Below are 9 crystals that contain oxygen with their minimum direct gaps. The values come from calculations with G0W0@PBE, run in VASP 6.6.1. Before these calculations, all crystal structures had been relaxed with PBEsol. Unlike the other values, the mean atomic mass follows directly from the formula.

| crystal | structure | minimum direct gap (eV) | mean atomic mass (u) |
|---|---|---|---|
| LiNO3 | R-3c | 7.18 | 13.79 |
| SiO2 | P4_12_12 | 8.71 | 20.03 |
| TiSiO4 | I-4m2 | 4.42 | 23.32 |
| Mg3ZnO4 | Cmmm | 5.70 | 25.29 |
| ZrSiO4 | Cmmm | 3.16 | 30.55 |
| NaYGe2O6 | P4/mmm | 3.92 | 35.31 |
| HfTi3O8 | Cmmm | 3.59 | 37.51 |
| Sr2ZrHfO6 | P4/mmm | 5.37 | 54.09 |
| LaScPbO4 | I4mm | 3.00 | 65.01 |

Most pairs of crystals follow one pattern. The one with the larger minimum direct gap has the lower mean atomic mass. Not every pair fits. For Sr2ZrHfO6 the minimum direct gap is 5.37 eV, for ZrSiO4 it is 3.16 eV, so Sr2ZrHfO6 has the larger minimum direct gap. Its mean atomic mass, 54.09 u, is still higher than that of ZrSiO4, 30.55 u.